### Crystals of four elements: effective hole mass, formation energy and effective electron mass

This table gathers calculated effective hole mass, formation energy and effective electron mass for 10 crystals of four elements. The calculations were done in Quantum ESPRESSO with PBEsol. We list the mean atomic mass for reference. It is worked out from the formula, not from the calculations.

| crystal | structure | hole mass (mₑ) | mean atomic mass (u) | formation energy (eV/atom) | electron mass (mₑ) |
|---|---|---|---|---|---|
| CsRbNiF6 | F-43m | 5.397 | 43.5 | -2.2477 | 3.98 |
| Zr2SiGeO8 | Imm2 | 1.740 | 34.3 | -2.7434 | 0.49 |
| ScGaCu2O4 | P-3m1 | 1.299 | 38.2 | -1.8816 | 0.48 |
| ScGa2InS6 | R3 | 0.886 | 49.2 | -0.8960 | 0.41 |
| BaSr3Si4N8 | Cm | 0.827 | 39.0 | -1.3164 | 0.42 |
| Al4GaBN6 | Cm | 0.768 | 22.7 | -1.1586 | 0.33 |
| YSc4GaN6 | Cm | 0.621 | 35.2 | -1.6596 | 0.23 |
| La3Ti2N3O4 | I-4m2 | 0.570 | 51.5 | -2.6244 | 0.43 |
| SiGeAs2O | P2_1 | 0.496 | 53.3 | -0.5379 | 0.32 |
| GaInBN3 | Cm | 0.376 | 39.6 | -0.3957 | 0.21 |

Of the crystals in the table, GaInBN3 has the highest formation energy, at -0.3957 eV/atom, and Zr2SiGeO8 has the lowest formation energy, at -2.7434 eV/atom. Crystals with a higher formation energy mostly have a smaller effective electron mass. ScGa2InS6 and YSc4GaN6 go against this. Although ScGa2InS6 has the higher formation energy of the two, -0.8960 eV/atom against -1.6596 eV/atom, its effective electron mass is larger, 0.41 mₑ against 0.23 mₑ.